The table lists the transverse speed of sound, density, longitudinal speed of sound and shear modulus of 13 crystals that contain caesium, as calculated with SevenNet-0 in SevenNet.

| crystal | structure | transverse speed of sound (km/s) | density (g/cm³) | longitudinal speed of sound (km/s) | shear modulus (GPa) |
|---|---|---|---|---|---|
| Cs2LiLaI6 | Fm-3m | 1.11 | 4.2 | 2.171 | 5 |
| Cs2TiPCl | P-6m2 | 1.42 | 3.4 | 2.978 | 7 |
| CsRbGeF6 | F-43m | 1.25 | 3.7 | 2.481 | 6 |
| Cs4Sn3PbF12 | Im-3m | 1.81 | 4.9 | 3.619 | 16 |
| CsK3Ag2Bi2 | Pm | 1.11 | 4.7 | 2.088 | 6 |
| ThCs2F6 | P-62m | 1.67 | 5.6 | 3.295 | 16 |
| CsNaF2 | R-3m | 1.55 | 4.0 | 3.119 | 10 |
| CsCdCl3 | cubic perovskite | 1.78 | 3.8 | 3.514 | 12 |
| CsCdBr3 | cubic perovskite | 1.51 | 4.5 | 2.957 | 10 |
| Cs3Mg3BrCl8 | Cm | 1.67 | 3.2 | 3.127 | 9 |
| CsTlI3 | cubic perovskite | 0.74 | 4.8 | 1.736 | 3 |
| Cs3MgBr5 | I4/mcm | 1.03 | 3.6 | 1.926 | 4 |
| Cs2CaV4O12 | P4/mmm | 2.14 | 3.3 | 4.409 | 15 |

- Separating the 4 crystals that contain fluorine from the rest gives a mean shear modulus of 12 GPa for the former and 8 GPa for the latter.
- As a general tendency, the transverse speed of sound is higher where the shear modulus is higher.
- An exception is found in ThCs2F6 and CsCdCl3: although the shear modulus of ThCs2F6 is higher (16 GPa against 12 GPa), its transverse speed of sound is lower than that of CsCdCl3 (1.67 km/s against 1.78 km/s).